## Point defects in crystals that contain platinum: distance to the site's neighbours and change in volume per atom

Here we compare 14 point defects in crystals that contain platinum by their distance to the site's neighbours and change in volume per atom. All values come from calculations with PBEsol in the unnamed plane-wave code.

| crystal | crystal structure | defect | mean distance to neighbours (Å) | change in volume (%) |
|---|---|---|---|---|
| V3Pt | Pm-3n | 16.7% Hf | 2.84 | 7.12 |
| Co2Cu4Pt | R3m | 25% Ag, −3.6% biaxial strain in the (0001) plane | 2.62 | 3.72 |
| Al3NiCuPt | R3m | 25% Pb | 2.74 | 3.69 |
| Ni4Pt4Si5Ge3 | Pm | 12.5% Ga | 2.71 | 0.95 |
| AlGa7Pt4 | P-43m | Cd-doped, cell of 48 atoms | 2.72 | 0.69 |
| TiPt3 | P6_3/mmc | Au-doped, cell of 32 atoms | 2.78 | 0.43 |
| VPt3 | I4/mmm | 3.7% Au | 2.76 | 0.40 |
| AuPt7 | Fm-3m | Ag-doped, cell of 32 atoms | 2.80 | 0.27 |
| Pt2Si | I4/mmm | 6.25% Zn | 2.69 | 0.22 |
| Pt2Bi3 | P6_3/mmc | 4.17% Pb | 2.87 | -0.12 |
| Pt2Ge | P-62m | 5.56% Pd | 2.73 | -0.22 |
| CoPt | P4/mmm | 12.5% Ir | 2.62 | -0.36 |
| AlPt3 | P4/mbm | Cu-doped, cell of 32 atoms | 2.77 | -0.65 |
| Nb3Pt | Pm-3n | 25% Ni | 2.82 | -1.33 |

In this table, the change in volume per atom and the distance to the site's neighbours show no clear relation. The smallest change in volume per atom belongs to Nb3Pt with 25% Ni (-1.33 %), the largest change in volume per atom to V3Pt with 16.7% Hf (7.12 %).